For 6 crystals of two elements the table gives minimum direct gaps. The numbers were calculated with PBEsol, run in GPAW. The atoms sit where a prior LDA relaxation put them. Mean atomic mass is read off the composition, so it is not a result of the runs.

| crystal | structure | minimum direct gap (eV) | mean atomic mass (u) |
|---|---|---|---|
| SrO | rock salt | 3.273 | 51.8 |
| ZrO2 | fluorite | 3.815 | 41.1 |
| GeO2 | P6_222 | 3.477 | 34.9 |
| Ta2O5 | C2/m | 2.043 | 63.1 |
| SiO2 | P6_222 | 5.847 | 20.0 |
| SnO2 | P6_222 | 2.158 | 50.2 |

Looking at minimum direct gap, the range runs from 2.043 eV for Ta2O5 up to 5.847 eV for SiO2. A higher mean atomic mass usually comes with a smaller minimum direct gap here, with some exceptions. SrO breaks this: its mean atomic mass is higher than that of SnO2, 51.8 u against 50.2 u, yet its minimum direct gap is larger, 3.273 eV against 2.158 eV. Moving down the group, the minimum direct gap drops step by step: SiO2 5.847 eV, GeO2 3.477 eV, SnO2 2.158 eV.